Crystals that contain arsenic compared by band gaps

For a first look at crystals that contain arsenic, the table shows the band gaps of 9 of them, as calculated with WC in FLEUR MaX-R8.1. The crystal structures themselves come from an earlier relaxation with LDA, a separate method. One column is different from the rest: the mean atomic mass follows from the formula and is not a calculated result.

| crystal | structure | band gap (eV) | mean atomic mass (u) |
|---|---|---|---|
| Al4AsP3 | Pmm2 | 1.19 | 34.47 |
| Al3AsP2 | P3m1 | 1.20 | 36.30 |
| Ba2TaAsO6 | Fm-3m | 2.22 | 62.65 |
| FeAs2 | Pnnm | 0.25 | 68.56 |
| CaAgAs | P6_3/mmc | 0.00 | 74.29 |
| RuAs2 | Pnnm | 0.44 | 83.64 |
| In3SbAsP | Imm2 | 0.00 | 95.35 |
| TaWMoAsP2 | Cm | 0.00 | 99.60 |
| TaReWAsP2 | Cm | 0.00 | 114.64 |

Crystals with a higher mean atomic mass mostly have a smaller band gap. Ba2TaAsO6 and Al4AsP3 go against this. With 62.65 u, Ba2TaAsO6 has the higher mean atomic mass (for Al4AsP3 it is 34.47 u), but the band gap of Ba2TaAsO6, 2.22 eV, is larger than that of Al4AsP3, 1.19 eV.